# Crystals that contain iodine: band gap, volume per atom and density

Below are calculated values of the band gap, volume per atom and density for 7 crystals that contain iodine. The method throughout was HSE06+D3(BJ), run in the unnamed code. Unlike the other columns, the mean atomic mass is not a computed quantity but follows from the formula.

```
crystal              band gap (eV)  mean atomic mass (u)  volume per atom (Å³)  density (g/cm³)
H9C14I (Pnma)                 3.41                    13                  11.1              1.9
CuH12C4I2N20 (P4nc)           2.83                    17                  12.2              2.3
SnH9C3I (P2_1/m)              5.00                    21                  13.3              2.6
HC5SIO (P2_1/c)               1.78                    26                  16.1              2.7
H2SeC6S2I2 (P-1)              0.24                    36                  17.0              3.5
HgH4C3I2N (P-1)               3.25                    46                  17.2              4.5
TeH2C6S2I2 (P-1)              1.28                    40                  19.1              3.5
```

The largest volume per atom in the table belongs to TeH2C6S2I2 (19.1 Å³), and the smallest to H9C14I (11.1 Å³). Taken across the table, the crystals with the higher mean atomic mass mostly show the larger volume per atom too.

Compare HgH4C3I2N and TeH2C6S2I2. Although HgH4C3I2N has the higher mean atomic mass (46 u, with 40 u for TeH2C6S2I2), its volume per atom is smaller, at 17.2 Å³ against 19.1 Å³. The 3 crystals that contain sulfur have a mean volume per atom of 17.4 Å³, against 13.4 Å³ for the others.